Net spin moments per atom in a set of crystals of three elements

For this part of the report we calculated the net spin moments per atom of 10 crystals of three elements using BEEF-vdW in VASP, and the results are collected in the table. We did not relax the structures in this step. They had already been relaxed with r2SCAN. Unlike the other columns, the mean atomic mass is taken from the formula and not from the calculations.

```
crystal    structure  mean atomic mass (u)  net moment per atom (μB)
Ti5V3O16          P1                  27.0                     0.125
TiVO4     P2_12_12_1                  27.1                     0.167
TiAl2Co3      P4/mmm                  46.4                     0.175
TiV7O16           P1                  27.5                     0.292
BaCo2O3         Cmmm                  50.5                     0.519
SrCo2O3         Cmmm                  42.2                     0.526
Co3Ni3Ru         R3m                  64.8                     0.938
Co3Ni3Pd         R3m                  65.6                     1.034
Co3Ni3Ir         R3m                  77.9                     1.050
FeCo3Ni3         R3m                  58.4                     1.333
```

- Of all the crystals in the table, FeCo3Ni3 has the largest net spin moment per atom (1.333 μB) and Ti5V3O16 the smallest (0.125 μB).
- When we compare the net spin moment per atom with the mean atomic mass, we see that a larger net spin moment per atom usually comes with a higher mean atomic mass.
- This does not hold for FeCo3Ni3 and Co3Ni3Pd, though: the net spin moment per atom of FeCo3Ni3 is larger (1.333 μB compared with 1.034 μB), yet its mean atomic mass is lower than that of Co3Ni3Pd (58.4 u compared with 65.6 u).